Computed formation energy, longitudinal speed of sound, transverse speed of sound and mean nearest-neighbour distance of crystals of space group C2/m

The table lists the formation energy, longitudinal speed of sound, transverse speed of sound and mean nearest-neighbour distance of 8 crystals of space group C2/m, calculated with MACE-MPA-0 in MACE 0.3.16.

| crystal | formation energy (eV/atom) | longitudinal speed of sound (km/s) | transverse speed of sound (km/s) | mean nearest-neighbour distance (Å) |
|---|---|---|---|---|
| Mg2FeB6 | -0.12 | 9.89 | 5.792 | 1.932 |
| MnPbTe2 | -0.24 | 3.11 | 1.619 | 3.026 |
| Al4CuRh | -0.42 | 6.06 | 2.975 | 2.627 |
| Zn6Se5S | -0.44 | 4.46 | 2.451 | 2.615 |
| CdCu2SnO4 | -1.18 | 4.74 | 2.250 | 1.940 |
| RuSnPb2O6 | -1.29 | 4.72 | 2.336 | 2.138 |
| Sr2HfRuO6 | -2.73 | 5.75 | 2.787 | 2.132 |
| Y6TaNbO14 | -3.51 | 6.89 | 3.876 | 2.112 |

Where the longitudinal speed of sound is higher, the transverse speed of sound is usually higher too. CdCu2SnO4 departs from this trend. Its longitudinal speed of sound is higher than that of Zn6Se5S (4.74 km/s against 4.46 km/s), yet its transverse speed of sound is lower (2.250 km/s against 2.451 km/s).